# Calculated distance to the site's neighbours, density of states near the Fermi level and substitution energy of tin-doped crystals that contain aluminium

Using the unnamed code with PBE, I calculated the distance to the site's neighbours, density of states near the Fermi level and substitution energy of 8 tin-doped crystals that contain aluminium, and these are the values.

```
crystal,crystal structure,defect,mean distance to neighbours (Å),DOS within 0.4 eV of the Fermi level (states/eV per atom),substitution energy (eV)
TiTaAl2,P2/m,"Sn-doped, cell of 36 atoms",2.947,0.87,0.28
HfNbAl6,C2/m,"Sn-doped, cell of 24 atoms",2.957,0.24,0.51
MgAlAu2,P6_3/mmc,"Sn-doped, cell of 32 atoms",2.806,0.23,0.88
NbAl10Mo,R-3,"Sn-doped, cell of 48 atoms",2.905,0.24,1.01
Al3In2CuO8,Cm,"Sn-doped, cell of 28 atoms",2.152,0.05,1.10
Al5Mo,R-3c,"Sn-doped, cell of 36 atoms",2.876,0.29,1.45
AlPt,P2_13,"Sn-doped, cell of 32 atoms",2.728,0.14,1.71
Al13Os4,C2/m,"Sn-doped, cell of 34 atoms",2.846,0.23,1.78
```

As a tendency, I see a larger distance to the site's neighbours in the crystals whose density of states near the Fermi level is higher. One exception is Sn-doped Al5Mo: its density of states near the Fermi level is higher than that of Sn-doped HfNbAl6 (0.29 states/eV per atom against 0.24 states/eV per atom), yet its distance to the site's neighbours is smaller (2.876 Å against 2.957 Å). The largest distance to the site's neighbours I found is that of Sn-doped HfNbAl6 (2.957 Å). The smallest distance to the site's neighbours is that of Sn-doped Al3In2CuO8 (2.152 Å).